# Table of density and volume per atom for crystals that contain hafnium

The density and volume per atom of 12 crystals that contain hafnium are tabulated below. I obtained them from calculations with PBEsol, carried out in GPAW 26.7.0. The column with the mean atomic mass comes from the formula alone.

```
crystal     structure  mean atomic mass (u)  density (g/cm³)  volume per atom (Å³)
Hf3Ta2           P3m1                 179.5           14.850                 20.07
Y3Hf             Imm2                 111.3            6.589                 28.05
Hf2Cu3         P4/nmm                 109.5           11.805                 15.41
HfRuP           P-62m                 103.5           11.700                 14.69
Hf2BO            R-3m                  95.9           12.531                 12.71
ScHf3N4         Pm-3m                  79.6           11.660                 11.33
HfPbO4          P-4m2                  74.9           10.412                 11.95
HfSn3Se2S6         Cm                  73.7            5.150                 23.78
CeHf3O8         Pm-3m                  67.0            9.847                 11.29
SrHfMo2P6        Pma2                  64.4            6.189                 17.28
ZrHf3O8          P2/m                  62.9            8.309                 12.57
HfSi3C4          P3m1                  38.8            5.509                 11.71
```

Hf3Ta2 has the highest density in the table, at 14.850 g/cm³, and HfSn3Se2S6 the lowest density, at 5.150 g/cm³. Crystals with a higher mean atomic mass tend to have a higher density as well, though not in every case. One exception is Y3Hf: its mean atomic mass is higher than that of ScHf3N4 (111.3 u against 79.6 u), yet its density is lower (6.589 g/cm³ against 11.660 g/cm³). Y3Hf is the less dense of the two even though its atoms are heavier. The reason is its volume per atom, which is 28.05 Å³ for Y3Hf and 11.33 Å³ for ScHf3N4. Y3Hf and Hf2Cu3 have nearly the same mean atomic mass (111.3 u and 109.5 u) but clearly different densities (6.589 g/cm³ and 11.805 g/cm³).